This table gathers calculated net spin moment per atom, density of states near the Fermi level and degree of spin polarisation near the Fermi level for 14 crystals of three elements. The calculations were done in SIESTA with RPBE. The geometries were not relaxed in this step, but earlier with PBEsol. Unlike the other columns, the mean atomic mass is not calculated here but taken from the formula.

```
crystal,net moment per atom (μB),mean atomic mass (u),DOS within 0.2 eV of the Fermi level (states/eV per atom),degree of spin polarisation (%)
CoNiRu (P2_1/m),0.556,72.9,1.4,16.97
Co2Ni2Ag (R-3m),0.944,68.6,1.2,75.09
AlCo2Rh (R-3m),0.679,61.9,1.2,31.64
Co2Ni2Cu (R-3m),0.905,59.8,1.1,70.96
Co3Cu3Sn2 (Amm2),0.332,75.6,1.0,46.73
Zr2VN (P6_3/mmc),0.370,61.8,0.9,29.10
YCo2Pb2 (I4/mmm),0.288,124.2,0.9,0.87
Mn2FeSn (Ama2),1.348,71.1,0.8,20.97
CoCu2Ag (P-6m2),0.427,73.5,0.7,49.56
NiCuAg (P3m1),0.067,76.7,0.6,22.54
Zr2CrN (P6_3/mmc),0.527,62.1,0.6,6.27
TiNbO4 (I-4m2),0.097,34.1,0.6,65.65
K2OsBr6 (Fm-3m),0.219,83.1,0.5,98.83
Sr2RhO4 (I4/mmm),0.129,48.9,0.5,33.23
```

Of the crystals in the table, K2OsBr6 has the highest degree of spin polarisation near the Fermi level, at 98.83 %, and YCo2Pb2 has the lowest degree of spin polarisation near the Fermi level, at 0.87 %. Knowing the mean atomic mass of a crystal here tells us little about its degree of spin polarisation near the Fermi level.